# Computed values for films with (110) faces: density of states near the Fermi level and mean nearest-neighbour distance

The table below covers 8 films with (110) faces. For each one it gives the density of states near the Fermi level and mean nearest-neighbour distance as I computed them with PBEsol in Quantum ESPRESSO.

```
crystal	crystal structure	film	DOS within 0.2 eV of the Fermi level (states/eV per atom)	mean nearest-neighbour distance (Å)
W(110)	bcc	8.9 Å	0.7	2.67
Ti3CrFe2(110)	–	12 Å, Cr at the surface	0.8	2.52
Au(110)	bcc	4.6 Å	0.3	2.80
TiN(110)	rock salt	4.5 Å	0.5	2.04
Li2AgPb(110)	F-43m	9.4 Å	0.4	2.76
FeSi2(110)	fluorite	7.6 Å	0.7	2.31
TiAl(110)	P4/mmm	10.0 Å	0.9	2.76
ZrTiSi4(110)	F222	4.2 Å	0.4	2.46
```

The density of states near the Fermi level ranges from 0.3 states/eV per atom for Au(110) up to 0.9 states/eV per atom for TiAl(110). The mean nearest-neighbour distance tells you little about the density of states near the Fermi level in this table. I don't see a consistent pattern.